## Crystals that contain thallium: formation energy and density

The table below gives the calculated formation energy and density of 9 crystals that contain thallium, obtained with LDA in CP2K.

```
crystal	structure	formation energy (eV/atom)	density (g/cm³)
Cs2Tl2Br3Cl3	Fmm2	-1.474	4.946
GaTlCu2S4	I-4	-0.538	5.625
GaTlAsP	Pmm2	-0.066	6.499
AlTlSeS	R3m	-0.809	6.691
InTlSe3	R3m	-0.310	7.622
Mg2Tl3As3	P4mm	-0.026	8.120
InTlSb4	P6/mmm	0.088	8.251
TlNi3Te3	P6_3/m	-0.112	8.786
Ga3Tl5	C2/m	0.134	10.490
```

In most cases a crystal with a higher formation energy also has a higher density. One exception is GaTlAsP, whose formation energy of −0.066 eV/atom is higher than the −0.310 eV/atom of InTlSe3, whilst its density, 6.499 g/cm³, is lower than 7.622 g/cm³. At the top end, Ga3Tl5 reaches a formation energy of 0.134 eV/atom, and at the bottom end Cs2Tl2Br3Cl3 has −1.474 eV/atom. LDA usually gives volumes slightly smaller than measured, and so densities slightly too high.